# Crystals that contain tin and their calculated shear modulus and bulk modulus

The following table gives calculated values of shear modulus and bulk modulus for 12 crystals that contain tin. The calculations were carried out in UPET at the PET-OMat-S+D3(BJ) level.

| crystal | structure | shear modulus (GPa) | bulk modulus (GPa) |
|---|---|---|---|
| Si3SnC4 | P3m1 | 144.3 | 181.9 |
| Ge2SnN4 | P2_1/m | 61.1 | 154.2 |
| PtSnS4 | P2/m | 31.3 | 47.9 |
| Sn3N4 | I-43d | 31.2 | 70.6 |
| PtSn2S6 | P-3m1 | 26.5 | 42.0 |
| Sn4SeS7 | P3m1 | 22.6 | 36.2 |
| HfSnSeS3 | C2/m | 21.7 | 38.8 |
| SnSeS | P3m1 | 19.9 | 35.1 |
| ZnSnS3 | R-3 | 17.6 | 44.4 |
| GeSnSb4Se8 | Cm | 17.1 | 40.5 |
| Ge3SnS8 | I-42m | 17.0 | 35.0 |
| GeSn2Se5S | Cm | 16.1 | 34.0 |

The shear modulus and the bulk modulus broadly rise together: crystals whose shear modulus is higher usually also have a higher bulk modulus. One pair that departs from this trend is Sn4SeS7 and ZnSnS3. Although the shear modulus of Sn4SeS7 is higher (22.6 GPa compared with 17.6 GPa), its bulk modulus of 36.2 GPa is lower than the 44.4 GPa found for ZnSnS3. The calculated bulk modulus reaches its largest value for Si3SnC4, namely 181.9 GPa, and its smallest for GeSn2Se5S, namely 34.0 GPa. The 8 crystals that contain sulfur have a mean bulk modulus of 39.2 GPa, while the remaining crystals average 111.8 GPa. It should be kept in mind that such calculations cannot tell whether each of these crystals can be made, and several are known only on paper.